This brief covers 20 crystals of 5 elements. Their band gap and mean nearest-neighbour distance were calculated with r2SCAN, run in VASP. Such calculations cannot confirm that all of these crystals can be made. Some have so far existed only on paper.

<table>
<tr><th>crystal</th><th>structure</th><th>band gap (eV)</th><th>mean nearest-neighbour distance (Å)</th></tr>
<tr><td>CsRbPdIBr5</td><td>Imm2</td><td>0.467</td><td>2.8072</td></tr>
<tr><td>BaCSNCl</td><td>P2_1/m</td><td>4.502</td><td>2.0024</td></tr>
<tr><td>Ba4ZrTiSn2O12</td><td>I4/mmm</td><td>2.824</td><td>2.2074</td></tr>
<tr><td>LuYTaNbO8</td><td>P2</td><td>4.013</td><td>1.9705</td></tr>
<tr><td>SrAgCO3F</td><td>P-6m2</td><td>2.317</td><td>1.8002</td></tr>
<tr><td>Cd2SiGeAs2P2</td><td>P1</td><td>1.152</td><td>2.3703</td></tr>
<tr><td>Ba2Zr4SnPbO12</td><td>Amm2</td><td>3.235</td><td>2.1632</td></tr>
<tr><td>CsKTiAg2Te4</td><td>Pma2</td><td>1.121</td><td>2.9382</td></tr>
<tr><td>NaSrCO3F</td><td>P-6m2</td><td>4.156</td><td>1.8094</td></tr>
<tr><td>Hg2GeSnAsP3</td><td>P1</td><td>0.000</td><td>2.4330</td></tr>
<tr><td>Ag2HgSiTeSe3</td><td>Cm</td><td>0.235</td><td>2.4624</td></tr>
<tr><td>GaInCuAgSe4</td><td>I-4</td><td>0.314</td><td>2.4749</td></tr>
<tr><td>CuAgHgSnSe4</td><td>I-4</td><td>0.000</td><td>2.5050</td></tr>
<tr><td>Cs2InAgClF5</td><td>I4mm</td><td>2.502</td><td>2.3901</td></tr>
<tr><td>Zn2Cd2TeSeS2</td><td>Pm</td><td>0.641</td><td>2.4591</td></tr>
<tr><td>HfSi2Ge4SnO16</td><td>C2/m</td><td>2.949</td><td>1.8630</td></tr>
<tr><td>BaSrZrHfO6</td><td>P2/m</td><td>3.912</td><td>2.2155</td></tr>
<tr><td>KLaZrHfO6</td><td>I-4</td><td>4.384</td><td>2.1843</td></tr>
<tr><td>Sr2Ti2Sb2OF2</td><td>I4/mmm</td><td>0.000</td><td>2.4280</td></tr>
<tr><td>BaSrHfSnO6</td><td>P4/mmm</td><td>2.610</td><td>2.2174</td></tr>
</table>

On the whole, the mean nearest-neighbour distance falls as the band gap rises. For CsKTiAg2Te4 and Hg2GeSnAsP3 the order is different: CsKTiAg2Te4 has the larger band gap (1.121 eV versus 0.000 eV), while its mean nearest-neighbour distance (2.9382 Å) is larger than that of Hg2GeSnAsP3 (2.4330 Å). BaSrZrHfO6 relative to SrAgCO3F is a further case. Its band gap is larger (3.912 eV and 2.317 eV respectively), whereas its mean nearest-neighbour distance is larger (2.2155 Å and 1.8002 Å respectively). CsKTiAg2Te4 has the largest mean nearest-neighbour distance (2.9382 Å), while SrAgCO3F has the smallest mean nearest-neighbour distance (1.8002 Å).